# Crystals of space group P-43m that contain oxygen: bulk modulus and lattice parameter a

Calculated values of bulk modulus and lattice parameter a are given below for 7 crystals of space group P-43m that contain oxygen. All calculations used SevenNet-0 and were run in SevenNet 0.13.0.

\begin{tabular}{lrr}
\hline
crystal & bulk modulus (GPa) & a (Å) \\
\hline
Zn3CdO4 & 121.1 & 4.76 \\
Zn4SO3 & 104.4 & 4.83 \\
ZnCd3O4 & 102.0 & 5.02 \\
Y4ZnP4O & 88.3 & 5.92 \\
Zn4S3O & 70.2 & 5.24 \\
Be4Te3O & 63.0 & 5.19 \\
Y4ZnAs4O & 60.3 & 6.10 \\
\hline
\end{tabular}

For lattice parameter a, the extremes are Y4ZnAs4O at 6.10 Å and Zn3CdO4 at 4.76 Å, the former being the largest and the latter the smallest in the table. Broadly, lattice parameter a and bulk modulus move in opposite directions: where the lattice parameter a is larger, the bulk modulus is usually lower. This does not hold for every pair. Y4ZnP4O has the larger lattice parameter a (5.92 Å against 5.19 Å for Be4Te3O), yet its bulk modulus is higher: 88.3 GPa against 63.0 GPa.